We begin with a table of 12 crystals that contain tellurium and their band gaps. The values come from calculations with r2SCAN+D3(BJ), carried out in VASP 6.6.1. Before these calculations, the structures had been relaxed with another method, PBE. We should keep in mind that the mean atomic mass is taken from the formula. It is not a calculated result.

| crystal | band gap (eV) | mean atomic mass (u) |
|---|---|---|
| Li2Mg3As2Te (P4/mmm) | 0.000 | 45.5 |
| Bi2Sb2Te3Se3 (Cm) | 0.899 | 128.1 |
| Bi3SbTe5Se (Cm) | 0.644 | 146.6 |
| ZnGa2Te4 (Ama2) | 0.547 | 102.2 |
| MgTe (wurtzite) | 3.050 | 76.0 |
| Zn6HgTe7 (R3m) | 0.819 | 106.1 |
| ZnGa2Te4 (Aem2) | 1.095 | 102.2 |
| Mg2Cd2HgTe5 (P3m1) | 0.620 | 111.2 |
| Hg4Te3Se (R3m) | 0.000 | 158.0 |
| In6TeC3S2 (Cm) | 0.000 | 76.4 |
| TeO2 (P2_12_12_1) | 3.248 | 53.2 |
| La2ZnP2Te (P-6m2) | 1.530 | 88.8 |

The mean atomic mass is almost the same for MgTe and In6TeC3S2, at 76.0 u and 76.4 u. Their band gaps, 3.050 eV and 0.000 eV, differ clearly. For these crystals the band gap does not follow the mean atomic mass in any clear way.